Work function and net spin moment per atom across films with (111) faces

We calculated the work function and net spin moment per atom of 7 films with (111) faces with LDA, using Quantum ESPRESSO 7.5, and collect the values below.

| crystal | crystal structure | film | work function (eV) | net moment per atom (μB) |
|---|---|---|---|---|
| Ni5Pd2(111) | – | 14 Å, Pd at the surface | 5.6 | 0.5 |
| Ni(111) | fcc | 5.9 Å | 5.5 | 0.7 |
| Fe2Au3(111) | – | 12 Å, Fe at the surface | 4.8 | 1.2 |
| MnPt3(111) | Cu3Au type | 4.4 Å | 5.6 | 1.1 |
| FeNi3(111) | Cu3Au type | 4.0 Å | 5.4 | 1.1 |
| Fe(111) | bcc | 12.7 Å | 4.6 | 2.0 |
| Ni5Ru2(111) | – | 14 Å, Ru at the surface | 5.6 | 0.3 |

- The mean work function is 4.9 eV for the 3 crystals that contain iron and 5.6 eV for the remaining ones.
- The net spin moment per atom and the work function tend to move in opposite directions. Where the net spin moment per atom is larger, the work function is mostly smaller.
- An exception appears between MnPt3(111) (net spin moment per atom 1.1 μB, work function 5.6 eV) and Ni(111) (net spin moment per atom 0.7 μB, work function 5.5 eV). The net spin moment per atom is larger for MnPt3(111), but its work function is larger.